## A comparison of effective electron mass and minimum direct gap among crystals of space group I-4

For each of 16 crystals of space group I-4, we calculated the effective electron mass and minimum direct gap with PBEsol, using Quantum ESPRESSO.

\begin{tabular}{lrr}
\hline
crystal & electron mass (mₑ) & minimum direct gap (eV) \\
\hline
AlGa4Sb5 & 0.021 & 0.3 \\
LiIn2AgSe4 & 0.105 & 0.8 \\
GaCu2BSe4 & 0.102 & 0.9 \\
MgZn4O5 & 0.192 & 1.1 \\
TiSnS4 & 0.644 & 1.2 \\
AlGaCu2S4 & 0.176 & 1.2 \\
Li3InH8N4 & 1.152 & 1.2 \\
Ge5SnN8 & 0.182 & 1.4 \\
ZnAgPO4 & 0.433 & 2.3 \\
Si5PbN8 & 0.505 & 2.4 \\
ZrTi2SnO8 & 1.168 & 2.5 \\
YAlGa2N4 & 0.254 & 2.5 \\
GaInB2N4 & 0.404 & 2.9 \\
BeTeO4 & 0.668 & 3.0 \\
LiGePO4 & 3.850 & 3.0 \\
Hf2SiGeO8 & 1.209 & 4.7 \\
\hline
\end{tabular}

At the two ends of the effective electron mass range stand LiGePO4, at the top with 3.850 mₑ, and AlGa4Sb5, at the bottom with 0.021 mₑ. Where the minimum direct gap is larger, the effective electron mass is usually larger too. YAlGa2N4 goes against the trend when set beside Li3InH8N4. Its minimum direct gap is larger, 2.5 eV against 1.2 eV, while its effective electron mass is smaller, 0.254 mₑ against 1.152 mₑ. For the other crystals the mean effective electron mass is 0.448 mₑ, whereas the 3 crystals that contain germanium average 1.747 mₑ.